For 7 crystals of space group I4/mmm, the table reports lattice parameters a as obtained from calculations with PBE+D3(BJ). These calculations were carried out in the unnamed plane-wave code. Mean atomic masses are fixed by the composition. They do not depend on the calculations.

```
crystal  a (Å)  mean atomic mass (u)
NbAl3    3.806                  43.5
LaC2     3.913                  54.3
HgF      3.750                 109.8
Ca2ZnN2  3.546                  34.7
MoGe2    3.298                  80.4
Sr2Sb    4.959                  99.0
ZrAu2    3.547                 161.7
```

The lattice parameter a varies without a clear dependence on the mean atomic mass. At 4.959 Å, the lattice parameter a of Sr2Sb is the largest in the set. At 3.298 Å, that of MoGe2 is the smallest.